### Calculated band gap and density for crystals that contain zirconium

The table below lists the band gap and density of 6 crystals that contain zirconium, calculated with PBEsol in VASP 6.6.1.

```
crystal,structure,band gap (eV),density (g/cm³)
ZrHf2CN2,Immm,0.00,11.5
ZrTa7Si8,Amm2,0.00,10.3
ZrFe2PbO6,R3,0.78,7.2
Zr2VC,P6_3/mmc,0.00,6.4
CaZrTiPbO6,Amm2,2.64,6.2
Ba2Zr2N3F3,P-4m2,1.66,5.9
```

On the whole, crystals with a larger band gap tend to have a lower density, although the trend is not without exceptions. ZrFe2PbO6 is one case that doesn't fit. Its band gap of 0.78 eV is larger than the 0.00 eV of Zr2VC. Its density of 7.2 g/cm³ is higher than the 6.4 g/cm³ of Zr2VC.